For 15 films with (100) faces that contain aluminium, the table gives the work function and density of states near the Fermi level as obtained from r2SCAN calculations carried out with VASP. The crystal structures used here had been relaxed beforehand with PBE.

```
crystal            crystal structure                     film  work function (eV)  DOS within 0.2 eV of the Fermi level (states/eV per atom)
Na2Mn3Al5Ge5(100)                  –  10 Å, Na at the surface               2.068                                                       0.41
Y3Al2(100)                  P4_2/mnm                   12.4 Å               3.269                                                       1.01
Al5Ni(100)                      C2/m                   20.0 Å               4.131                                                       0.38
Al2CuAg(100)                    Imm2                    8.7 Å               4.162                                                       0.39
AlSb(100)                      I-4m2                   10.9 Å               4.224                                                       0.41
TiAl2(100)                      Cmmm                   11.8 Å               4.247                                                       0.57
ZrAl3(100)                    I4/mmm                    7.9 Å               4.249                                                       0.62
Al2Cu(100)                      C2/m                    6.7 Å               4.268                                                       0.50
AlPd4Si3(100)                      –  11 Å, Al at the surface               4.292                                                       0.44
Al3In(100)                    I4/mmm                   10.5 Å               4.375                                                       0.44
Ti3Al10Ag2(100)                    –  11 Å, Ag at the surface               4.432                                                       0.53
AlCoCu(100)                     I4mm                    5.7 Å               4.441                                                       0.91
Al2InAg3(100)                      –   7 Å, Al at the surface               4.476                                                       0.31
VAl3(100)                     I4/mmm                    3.8 Å               4.523                                                       0.67
AlCu3(100)                      Pmmn                    8.5 Å               4.858                                                       0.37
```

The work function does not follow the density of states near the Fermi level in any recognisable way here. Of the crystals listed, Y3Al2(100) has the highest density of states near the Fermi level, 1.01 states/eV per atom, and Al2InAg3(100) the lowest, 0.31 states/eV per atom.